The table lists the mean nearest-neighbour distance and Young's modulus of 10 crystals of space group P4mm, calculated with PET-OMat-S in UPET 0.3.1. Calculations of this kind do not show whether all of these crystals can be made. Some of them exist only on paper.

| crystal | mean nearest-neighbour distance (Å) | Young's modulus (GPa) |
|---|---|---|
| Al3NiPtIr | 2.5735 | 182.8 |
| Cr2Cu2AsP | 2.3795 | 143.9 |
| Ba2TiSnO6 | 2.1591 | 202.7 |
| In3AsP2 | 2.5995 | 69.2 |
| CoNi2Cu | 2.4681 | 209.2 |
| HfNb2WN2 | 2.1833 | 183.9 |
| ZrHf2MoN4 | 2.1874 | 265.5 |
| AlInCoCu | 2.5623 | 126.0 |
| Mn3Rh3Sn2 | 2.6749 | 132.1 |
| Ta2CrWN2 | 2.1523 | 410.6 |

The mean nearest-neighbour distance ranges from 2.1523 Å for Ta2CrWN2 to 2.6749 Å for Mn3Rh3Sn2. With some exceptions, the crystals with higher Young's moduli are those with smaller mean nearest-neighbour distances. CoNi2Cu and HfNb2WN2 run against this tendency. Although the Young's modulus of CoNi2Cu is higher, 209.2 GPa as against 183.9 GPa, its mean nearest-neighbour distance (2.4681 Å) is larger than that of HfNb2WN2 (2.1833 Å). A further case is given by ZrHf2MoN4, whose Young's modulus is 265.5 GPa and thus higher than that of Ba2TiSnO6 (202.7 GPa). Its mean nearest-neighbour distance, however, is larger: 2.1874 Å for ZrHf2MoN4 against 2.1591 Å for Ba2TiSnO6.